Table of calculated density, volume per atom and formation energy: crystals of space group P4/mmm that contain silicon

Using VASP with PBE, we calculated the density, volume per atom and formation energy of 9 crystals of space group P4/mmm that contain silicon. The table summarizes the values. The mean atomic mass in the table is not a result of the calculations. It follows directly from the formula.

```
crystal    density (g/cm³)  mean atomic mass (u)  volume per atom (Å³)  formation energy (eV/atom)
TiZn2SiO6            4.992                    30                 10.07                       −1.82
TiNiSi2              5.254                    41                 12.86                       −0.51
Ni3RuSi8             5.028                    42                 13.81                       −0.36
AlNi2Si              6.194                    43                 11.56                       −0.53
Ru2Si5               5.365                    49                 15.15                       −0.26
Ni3PtSi8             5.809                    50                 14.20                       −0.36
AlNi6Si              7.643                    51                 11.06                       −0.45
NiAuSi4              6.431                    61                 15.84                       −0.02
TiIrSi2              8.862                    74                 13.88                       −0.53
```

At the upper end of the density values is TiIrSi2, with 8.862 g/cm³. At the lower end is TiZn2SiO6, with 4.992 g/cm³. The density and the mean atomic mass mostly move in the same direction. A crystal with a higher density usually also has a higher mean atomic mass.

Compare TiNiSi2 and Ni3RuSi8: the density is higher for TiNiSi2 (5.254 g/cm³ as opposed to 5.028 g/cm³), yet the mean atomic mass of TiNiSi2 is lower, at 41 u against 42 u. The volume per atom explains the result. At 13.81 Å³, the atoms of Ni3RuSi8 take up more room than those of TiNiSi2, at 12.86 Å³. Since density is mean atomic mass divided by volume per atom, this makes Ni3RuSi8 the less dense crystal despite its heavier atoms.